For 10 crystals of three elements, the densities of states near the Fermi level were computed at the SCAN level with VASP. The table gives the results. All crystals entered the calculations in structures previously relaxed with r2SCAN. The mean atomic mass column is computed from the chemical formula alone.

```
crystal    structure  mean atomic mass (u)  DOS within 0.2 eV of the Fermi level (states/eV per atom)
TaInRu2      Heusler                 124.5                                                       0.12
ZrSnSe4         Cmmm                  87.6                                                       0.15
Pt3IrSi4          Pm                 111.2                                                       0.22
Zr4HfN5         Immm                  61.3                                                       0.31
Ti3Nb3Si4       Amm2                  53.5                                                       0.36
In3Au2Pd         R3m                 140.8                                                       0.39
Al4CuRh         Cmmm                  45.7                                                       0.39
Y2Mg3Cd5        Amm2                  81.3                                                       0.48
In2AuSb3       P-3m1                 132.0                                                       0.52
TaRh6Mo        P-6m2                 111.8                                                       0.65
```

At the top of the density of states near the Fermi level range stands TaRh6Mo with 0.65 states/eV per atom. At the bottom stands TaInRu2 with 0.12 states/eV per atom. Sorting the crystals by mean atomic mass gives no recognizable pattern in the density of states near the Fermi level. Pt3IrSi4 and TaRh6Mo nearly match in mean atomic mass (111.2 u and 111.8 u). In density of states near the Fermi level they are clearly apart, with 0.22 states/eV per atom for Pt3IrSi4 and 0.65 states/eV per atom for TaRh6Mo.